## Calculated density of states near the Fermi level, mean nearest-neighbour distance and Fermi velocity of crystals with the bcc structure

Each row of the table is one of 16 crystals with the bcc structure. The density of states near the Fermi level, mean nearest-neighbour distance and Fermi velocity are given for each. The calculations used LDA and were run in SIESTA.

| crystal | DOS within 0.2 eV of the Fermi level (states/eV per atom) | mean nearest-neighbour distance (Å) | mean Fermi velocity (×10⁵ m/s) |
|---|---|---|---|
| Ag | 0.27 | 2.7590 | 14.143 |
| Mg | 0.40 | 3.0279 | 11.751 |
| Al | 0.41 | 2.7705 | 16.466 |
| Tl | 0.43 | 3.3021 | 13.402 |
| Pb | 0.56 | 3.3742 | 13.792 |
| Sn | 0.56 | 3.2396 | 15.193 |
| Mo | 0.62 | 2.6995 | 8.072 |
| Pt | 0.92 | 2.6860 | 7.096 |
| Fe | 0.95 | 2.3890 | 4.280 |
| Ta | 1.26 | 2.8155 | 6.404 |
| Zr | 1.54 | 3.0228 | 4.484 |
| Co | 1.54 | 2.3704 | 2.951 |
| Hf | 1.61 | 2.9772 | 4.471 |
| V | 1.67 | 2.5437 | 4.227 |
| Ru | 1.85 | 2.6046 | 3.848 |
| Ti | 2.01 | 2.7464 | 3.270 |

There is a trend here. As the Fermi velocity goes up, the mean nearest-neighbour distance tends to go up too. Expect some exceptions. Not every pair follows the trend. For Ag the Fermi velocity is 14.143 ×10⁵ m/s and the mean nearest-neighbour distance is 2.7590 Å. For Zr they are 4.484 ×10⁵ m/s and 3.0228 Å. So Ag has the higher Fermi velocity, but its mean nearest-neighbour distance is smaller. We see the same kind of exception for Al and Mg. The Fermi velocity is higher for Al (16.466 ×10⁵ m/s) than for Mg (11.751 ×10⁵ m/s). The mean nearest-neighbour distance does not follow. It is smaller for Al (2.7705 Å) than for Mg (3.0279 Å). In this set, Pb has the largest mean nearest-neighbour distance: 3.3742 Å. Co lies at the other end, with 2.3704 Å.